**Data: volume per atom and density of crystals that contain selenium**

The table lists volume per atom and density for 12 crystals that contain selenium, calculated with SevenNet-l3i5 in SevenNet. Mean atomic mass is fixed by the formula and is not a calculated quantity.

```
crystal            mean atomic mass (u)  volume per atom (Å³)  density (g/cm³)
Pb3TeSe2 (Immm)                   151.2                 31.82             7.89
Cd5TeSe2S2 (Imm2)                  91.2                 29.45             5.14
Zr2HfNbSe8 (Pmm2)                  90.5                 23.81             6.31
V2CuAuSe4 (P-6m2)                  84.8                 19.72             7.14
BaSrSeO (P4/mmm)                   80.0                 27.75             4.79
CaSnSe2 (R-3m)                     79.2                 28.00             4.70
Ge4Se7S (C2)                       72.9                 29.02             4.17
CrCuSe2 (R3m)                      68.4                 19.45             5.84
MgCdSeS (P3m1)                     61.9                 26.48             3.88
Ni2SeS (P-6m2)                     57.1                 14.35             6.61
Mg2SeS (P-4m2)                     39.9                 24.98             2.65
Al4TeSeO4 (Cmmm)                   37.8                 13.05             4.82
```

Pb3TeSe2 has the largest volume per atom in the table (31.82 Å³), Al4TeSeO4 the smallest (13.05 Å³). Volume per atom and mean atomic mass tend to rise together: where volume per atom is larger, mean atomic mass is mostly higher. The tendency does not hold for Ge4Se7S and Zr2HfNbSe8. Although the volume per atom of Ge4Se7S (29.02 Å³) is larger than that of Zr2HfNbSe8 (23.81 Å³), its mean atomic mass (72.9 u) is lower than that of Zr2HfNbSe8 (90.5 u).